The following data cover 16 films with (010) faces that contain arsenic. Their surface energy and minimum direct gap were calculated with PBEsol, using the unnamed plane-wave code.

| crystal | crystal structure | film | surface energy (J/m²) | minimum direct gap (eV) |
|---|---|---|---|---|
| RuAs2(010) | Pnnm | 12.3 Å | 1.59 | 0.362 |
| AlAsN2O(010) | Cc | 11.6 Å | 1.55 | 2.188 |
| FeAsSe(010) | P2_1/c | 5.8 Å | 1.29 | 0.245 |
| Al3AsP2(010) | Imm2 | 11.7 Å | 0.99 | 1.525 |
| Al2GaAsP2(010) | Imm2 | 5.9 Å | 0.95 | 0.565 |
| AlGa3As2P2(010) | Cm | 5.9 Å | 0.86 | 0.425 |
| AlGa4InAs2P4(010) | Cm | 17.8 Å | 0.83 | 1.139 |
| Al3SbAsP(010) | Cm | 6.1 Å | 0.80 | 0.333 |
| ZnSnAsP(010) | Cc | 8.1 Å | 0.70 | 0.967 |
| GaInAsP(010) | Cm | 10.2 Å | 0.65 | 1.069 |
| Al4GaAs5(010) | Cm | 4.0 Å | 0.65 | 1.952 |
| Ga5SbAs4(010) | Cm | 8.1 Å | 0.62 | 1.030 |
| GaIn3As4(010) | Cm | 6.3 Å | 0.59 | 0.720 |
| AlGa2In3As3P3(010) | Cm | 12.2 Å | 0.54 | 1.132 |
| GaIn4Sb3As2(010) | Cm | 6.7 Å | 0.48 | 0.456 |
| In5Sb2AsP2(010) | Cm | 4.4 Å | 0.44 | 1.472 |

Judged from this table, minimum direct gap and surface energy are not related in any obvious manner. At 2.188 eV, the minimum direct gap of AlAsN2O(010) is the largest in the table. The minimum direct gap of FeAsSe(010), at 0.245 eV, is the smallest.